Table of crystals that contain oxygen with their formation energies

Calculations with PBEsol, run in VASP 6.6.1, provide the formation energies of the 16 crystals that contain oxygen in the table below. The formula alone fixes the mean atomic mass, so this column does not depend on the calculations.

```
crystal	structure	formation energy (eV/atom)	mean atomic mass (u)
Au4PBrO4	C2/m	0.17	96
ZnCdO2	Pmmm	-1.19	52
MgCuO2	P4/mmm	-1.38	30
NiMoPb2O6	Fm-3m	-1.44	67
Y4ZnP4O	P-43m	-1.56	56
VGeO4	P-42_1m	-2.09	31
MgZnO2	C2	-2.11	30
TaInO4	P-4m2	-2.33	60
EuHfAgWO6	F-43m	-2.45	72
Al2SnO5	Pnma	-2.48	32
Ba3Nb2PbO9	P-3m1	-2.72	63
MgO	P6_3/mmc	-2.76	20
SrTi2SnO6	I-42m	-2.81	40
TiTa2NbO8	Imm2	-2.81	53
HfTiV2O8	Cmm2	-2.88	38
CaLa2ZrO6	P2_1/c	-3.42	51
```

The lowest formation energy belongs to CaLa2ZrO6 (-3.42 eV/atom), the highest formation energy to Au4PBrO4 (0.17 eV/atom). In this table, the formation energy and the mean atomic mass show no clear relation. Splitting the table, we find a mean formation energy of -2.83 eV/atom for the 3 crystals that contain titanium and of -1.98 eV/atom for all others.

Calculations of this kind do not show whether all of these crystals can be made, and some of them exist only on paper.